## Poisson's ratio and maximum zone-centre phonon frequency without LO shift for a set of crystals of space group Pmm2

This table gives the Poisson's ratio and maximum zone-centre phonon frequency without LO shift for 13 crystals of space group Pmm2. The values come from calculations with PET-MAD-S 1.6, done in UPET. The mean atomic mass is not a result of the calculations. It follows from the formula.

```
crystal     mean atomic mass (u)  Poisson's ratio  max. phonon at Γ, no LO shift (cm⁻¹)
ZnAg6Sn                   103.91            0.368                                161.56
AlCuSeS                    50.39            0.318                                424.90
Zn4TeSe2S                  72.39            0.286                                297.15
VPtIrRe                   156.11            0.279                                239.41
GaInBiAs                  117.11            0.278                                216.05
MgPbTeSe                  109.52            0.274                                262.21
SiGeSn2                    84.53            0.273                                338.07
Al5InP6                    36.30            0.261                                459.07
AlGa5As4P2                 61.44            0.241                                395.53
Ba2Li2AsP                  65.74            0.234                                362.35
Sr2Li2AsP                  49.17            0.234                                404.25
Ca2Li2AsP                  33.32            0.231                                456.74
HfTi2MoN4                  53.28            0.201                                699.75
```

In most cases, a higher maximum zone-centre phonon frequency without LO shift goes with a lower Poisson's ratio. AlCuSeS and MgPbTeSe go against this tendency. The maximum zone-centre phonon frequency without LO shift of AlCuSeS is higher, 424.90 cm⁻¹ against 262.21 cm⁻¹. Yet its Poisson's ratio is higher, 0.318 against 0.274.

Among the crystals, 3 contain lithium. Their mean Poisson's ratio is 0.233, against 0.278 for the rest. The Poisson's ratio is highest for ZnAg6Sn, with 0.368. It is lowest for HfTi2MoN4, with 0.201.